This table holds formation energy, minimum direct gap and volume per atom of 13 crystals that contain tellurium. None of it is measured. I calculated everything with r2SCAN+rVV10 in VASP 6.6.1. The mean atomic mass follows from the formula alone.

| crystal | structure | formation energy (eV/atom) | mean atomic mass (u) | minimum direct gap (eV) | volume per atom (Å³) |
|---|---|---|---|---|---|
| PbTe | rock salt | −0.507 | 167.40 | 1.03 | 34.188 |
| MoTeSe | Cm | −0.506 | 100.84 | 0.92 | 23.308 |
| MoTeSe | P6_3mc | −0.503 | 100.84 | 1.30 | 23.048 |
| WTeS | P6_3mc | −0.461 | 114.50 | 1.60 | 21.448 |
| SbTeI | P3m1 | −0.394 | 125.42 | 1.04 | 36.544 |
| Mo4Te7Se | Cm | −0.350 | 113.00 | 0.99 | 25.164 |
| GeBi4Te7 | P-3m1 | −0.224 | 150.15 | 0.78 | 33.575 |
| W2Te3Se | P3m1 | −0.188 | 138.24 | 0.90 | 24.454 |
| InGe2SbTe5 | P3m1 | −0.153 | 113.32 | 0.69 | 29.494 |
| GeBiSbTe4 | C2/m | −0.149 | 130.54 | 0.57 | 31.860 |
| Ge2TeSe | Pmc2_1 | −0.093 | 87.96 | 0.90 | 26.156 |
| As2Te2Se | R-3m | −0.049 | 96.80 | 0.65 | 26.719 |
| GeTe | rock salt | −0.022 | 100.11 | 0.15 | 26.370 |

Of all entries, WTeS has the largest minimum direct gap (1.60 eV) and GeTe the smallest (0.15 eV). The minimum direct gap and the formation energy tend to move in opposite directions here. Compare WTeS and PbTe. The minimum direct gap of WTeS is larger (1.60 eV against 1.03 eV), but its formation energy, −0.461 eV/atom, is higher than that of PbTe, −0.507 eV/atom. I split the table: 5 crystals contain germanium, with a mean minimum direct gap of 0.62 eV. The rest have a mean of 1.05 eV.